The following table gives calculated values of volumes per atom for 9 crystals that contain antimony. The calculations were carried out in VASP 6.6.1 at the PBEsol level. The column giving the mean atomic mass is determined by the formula of each crystal rather than by the calculations.

```json
[
  {"crystal": "Tl2BiSbTe4", "structure": "C2/m", "mean atomic mass (u)": 156.24, "volume per atom (Å³)": 33.065},
  {"crystal": "GaIn4Sb2As3", "structure": "Cm", "mean atomic mass (u)": 99.73, "volume per atom (Å³)": 29.421},
  {"crystal": "Al2GaIn3Sb3As3", "structure": "Pmm2", "mean atomic mass (u)": 88.18, "volume per atom (Å³)": 28.507},
  {"crystal": "Ga2InSb2P", "structure": "Imm2", "mean atomic mass (u)": 88.13, "volume per atom (Å³)": 27.412},
  {"crystal": "InSb", "structure": "Immm", "mean atomic mass (u)": 118.29, "volume per atom (Å³)": 26.639},
  {"crystal": "Al5GaSb3As3", "structure": "Pm", "mean atomic mass (u)": 66.22, "volume per atom (Å³)": 25.939},
  {"crystal": "GaB3Sb4", "structure": "P-43m", "mean atomic mass (u)": 73.65, "volume per atom (Å³)": 20.340},
  {"crystal": "Sr3LiSbO6", "structure": "R-3c", "mean atomic mass (u)": 44.32, "volume per atom (Å³)": 13.964},
  {"crystal": "NbSbO4", "structure": "P2_1/c", "mean atomic mass (u)": 46.44, "volume per atom (Å³)": 13.473}
]
```

On the whole, the mean atomic mass is higher where the volume per atom is larger, even if not every pair of crystals follows this pattern. One pair that departs from this trend is Al2GaIn3Sb3As3 and InSb. Although the volume per atom of Al2GaIn3Sb3As3 is larger (28.507 Å³ compared with 26.639 Å³), its mean atomic mass of 88.18 u is lower than the 118.29 u found for InSb. For the 4 crystals that contain indium, the mean volume per atom is 27.995 Å³, and for all other crystals in the table it is 21.356 Å³. Of all the crystals listed, Tl2BiSbTe4 shows the largest volume per atom (33.065 Å³) and NbSbO4 the smallest (13.473 Å³).